**Crystals of space group Imm2 that contain sulfur: band gap, formation energy and density of states near the Fermi level**

For 10 crystals of space group Imm2 that contain sulfur, we collect here the band gap, formation energy and density of states near the Fermi level as obtained from PBEsol calculations carried out in GPAW 26.7.0. The column for mean atomic mass is derived from the chemical formula rather than from the calculations.

```
crystal       band gap (eV)  formation energy (eV/atom)  DOS within 0.2 eV of the Fermi level (states/eV per atom)  mean atomic mass (u)
Ti2SeS                 0.00                     -1.4203                                                        0.2                    52
TaNbCS                 0.00                     -0.7543                                                        0.2                    79
Nb2SnS                 0.00                     -0.5027                                                        0.4                    84
Cd2SnSeS2              0.00                     -0.4910                                                        0.1                    81
Zn2SnSeS2              0.00                     -0.4414                                                        0.2                    65
Cd2SnTeS2              0.00                     -0.3971                                                        0.2                    89
Nb2PbS                 0.00                     -0.3278                                                        0.7                   106
In2GeTe2S2             0.00                     -0.2201                                                        0.3                    89
Hg2SnTeS2              0.00                     -0.2121                                                        0.3                   119
In2Sb2Te4SeS           0.00                     -0.1364                                                        0.4                   109
```

Of all entries, In2Sb2Te4SeS shows the highest formation energy and Ti2SeS the lowest. In most cases, a crystal with a higher formation energy than another also has a higher mean atomic mass. Not every pair follows this pattern. Although Zn2SnSeS2 has a higher formation energy than Nb2SnS, -0.4414 eV/atom versus -0.5027 eV/atom, its mean atomic mass of 65 u is lower than that of Nb2SnS, which is 84 u. If we separate the 4 crystals that contain tellurium from the rest, their mean formation energy is -0.2414 eV/atom, against -0.6562 eV/atom for the others. Band gaps calculated with PBEsol are usually smaller than measured ones.